Using VASP, the maximum shift of a host atom and defect formation energy of 8 carbon interstitials were calculated with PBEsol. The results are tabulated below.

| crystal | crystal structure | defect | max. shift of a host atom (Å) | defect formation energy (eV) |
|---|---|---|---|---|
| C | diamond | C interstitial, cell of 33 atoms | 0.628 | 11.54 |
| SiC | Imm2 | C interstitial, −3% biaxial strain in the (110) plane, cell of 33 atoms | 0.648 | 7.18 |
| HfN | rock salt | C interstitial, cell of 33 atoms | 1.402 | 4.38 |
| Zr5CN4 | R-3m | C interstitial, cell of 31 atoms | 0.623 | 4.35 |
| TaNbMoP3 | P3m1 | C interstitial, +1% biaxial strain in the (0001) plane, cell of 25 atoms | 0.122 | 3.37 |
| LaZnPd2 | P6_3/mmc | C interstitial, cell of 33 atoms | 0.371 | 2.27 |
| Co | fcc | C interstitial, cell of 28 atoms | 0.098 | 0.41 |
| Pd | hcp | C interstitial, cell of 37 atoms | 0.058 | 0.28 |

In general, the maximum shift of a host atom is larger where the defect formation energy is higher. An exception is seen for the C interstitial in C and the C interstitial in HfN: the C interstitial in C has the higher defect formation energy of the two (11.54 eV against 4.38 eV), yet its maximum shift of a host atom is smaller (0.628 Å against 1.402 Å).

The defect energies refer to the pure elements as the source and sink of exchanged atoms. The defects are neutral.